# Computed band gaps of selected crystals that contain aluminium

Below are the band gaps of 17 crystals that contain aluminium. They were calculated, not measured. The method was HSEsol, and the program was the unnamed code. The geometries come from a prior relaxation with rVV10. The mean atomic mass depends only on the formula. It is not an output of the calculations.

\begin{tabular}{lrrr}
\hline
crystal & structure & band gap (eV) & mean atomic mass (u) \\
\hline
AlBN2 & P-6m2 & 4.20 & 16.5 \\
AlBAs2 & P3m1 & 0.00 & 46.9 \\
AlBP2 & P3m1 & 0.00 & 24.9 \\
AlB2N3 & C2/m & 4.16 & 15.1 \\
AlB2P3 & Amm2 & 1.36 & 23.6 \\
Al2B2AsN3 & P-6m2 & 0.00 & 24.1 \\
AlB2N3 & Amm2 & 3.75 & 15.1 \\
AlB5N6 & P-6m2 & 4.65 & 13.8 \\
Al2B2PN3 & P-6m2 & 0.72 & 18.6 \\
Al2Ge2O5 & P-3m1 & 0.53 & 31.0 \\
AlB2Sb3 & Amm2 & 0.66 & 69.0 \\
Al2B2SbN3 & P-6m2 & 0.00 & 29.9 \\
AlBN2 & Cm & 1.87 & 16.5 \\
AlBP2 & P-6m2 & 1.46 & 24.9 \\
AlB2As3 & Amm2 & 1.17 & 45.6 \\
AlBN2 & P3m1 & 2.98 & 16.5 \\
Al2B2P3N & P-6m2 & 1.57 & 22.8 \\
\hline
\end{tabular}

The mean atomic mass and the band gap tend to move in opposite directions. This holds for most entries. AlB2As3 does not fit this pattern when set beside Al2B2AsN3. Its mean atomic mass is higher, 45.6 u against 24.1 u. Its band gap is larger, 1.17 eV against 0.00 eV. In the series AlB2N3 (Amm2) 3.75 eV, AlB2P3 1.36 eV, AlB2As3 1.17 eV, AlB2Sb3 0.66 eV, one element moves down its group. The band gap falls at each step. Limitation: the calculations say nothing about whether the crystals can be made. Some exist only on paper.